# Calculated electron affinity, minimum direct gap and ionisation energy in films with (010) faces

Here 15 films with (010) faces are listed with electron affinity, minimum direct gap and ionisation energy. These values were calculated in GPAW with HSE06@PBE. These calculations start from structures relaxed with PBEsol.

| crystal | crystal structure | film | electron affinity (eV) | minimum direct gap (eV) | ionisation energy (eV) |
|---|---|---|---|---|---|
| CsRbSiI5Br(010) | Imm2 | 11.9 Å | 5.0 | 1.127 | 6.1 |
| AlGa5P6(010) | Cm | 5.8 Å | 4.9 | 1.124 | 5.9 |
| RbInBr4(010) | P2_1/c | 10.8 Å | 4.1 | 3.741 | 7.6 |
| Al2In2BAs5(010) | Cm | 7.9 Å | 4.0 | 1.469 | 5.5 |
| Ga5SbAs4(010) | Imm2 | 10.2 Å | 4.0 | 1.178 | 4.9 |
| MgZn3O4(010) | Cm | 6.5 Å | 3.8 | 3.572 | 7.4 |
| TaAlO4(010) | Pbcn | 16.9 Å | 3.1 | 5.242 | 8.4 |
| Na2CdCl4(010) | Pbam | 11.8 Å | 2.8 | 5.345 | 8.0 |
| MgZnO2(010) | Pmmn | 6.4 Å | 2.6 | 4.012 | 6.5 |
| AlBN2(010) | Cm | 6.7 Å | 2.4 | 3.376 | 5.8 |
| Ba2LaTaO6(010) | C2/m | 6.1 Å | 2.0 | 3.766 | 5.7 |
| LiYO2(010) | P2_1/c | 9.1 Å | 1.4 | 4.416 | 5.8 |
| ZrO2(010) | P2_1/c | 7.8 Å | 1.3 | 3.523 | 4.8 |
| LiBeBO3(010) | P-1 | 11.9 Å | 1.2 | 6.460 | 7.5 |
| SrF2(010) | Pnma | 5.7 Å | 1.1 | 8.126 | 9.2 |

A larger electron affinity mostly goes with a smaller minimum direct gap. This is a tendency, not a strict rule. The tendency fails for TaAlO4(010) and ZrO2(010). The electron affinity is 3.1 eV for TaAlO4(010) and 1.3 eV for ZrO2(010). The minimum direct gap is 5.242 eV for TaAlO4(010) and 3.523 eV for ZrO2(010), so that of TaAlO4(010) is larger. Of the crystals in the table, SrF2(010) has the largest minimum direct gap, at 8.126 eV. The smallest minimum direct gap belongs to AlGa5P6(010), at 1.124 eV.